Point defects in crystals that contain tellurium: distance to the site's neighbours and density of states near the Fermi level

This table holds calculated values of the distance to the site's neighbours and density of states near the Fermi level for 9 point defects in crystals that contain tellurium. All calculations used PBE+D3(BJ) and were run in GPAW 26.7.0.

```
crystal,crystal structure,defect,mean distance to neighbours (Å),DOS within 0.4 eV of the Fermi level (states/eV per atom)
TaWTeS3,P3m1,16.7% N,2.08,0.3
TiWTe2S2,P-6m2,12.5% Cl,2.42,0.5
Hf4Te5Se3,P3m1,16.7% P,2.56,0.3
HfTeS,P3m1,"As-doped, cell of 27 atoms",2.66,0.2
TaNbTe2Se2,P-6m2,25% In,2.76,0.7
WMo3Te8,Pm,12.5% Sb,2.81,0.3
ZrTe2,CdI2 type,"11.1% Ta, +1.5% biaxial strain in the (0001) plane",2.83,0.4
SnTeS,P3m1,25% Ga,2.88,0.4
Ga3InTe4,P3m1,"Pb-doped, cell of 32 atoms",2.96,0.1
```

For these crystals, knowing the density of states near the Fermi level tells you little about the distance to the site's neighbours. At the top of the range in density of states near the Fermi level sits TaNbTe2Se2 with 25% In with 0.7 states/eV per atom, and at the bottom Pb-doped Ga3InTe4 with 0.1 states/eV per atom.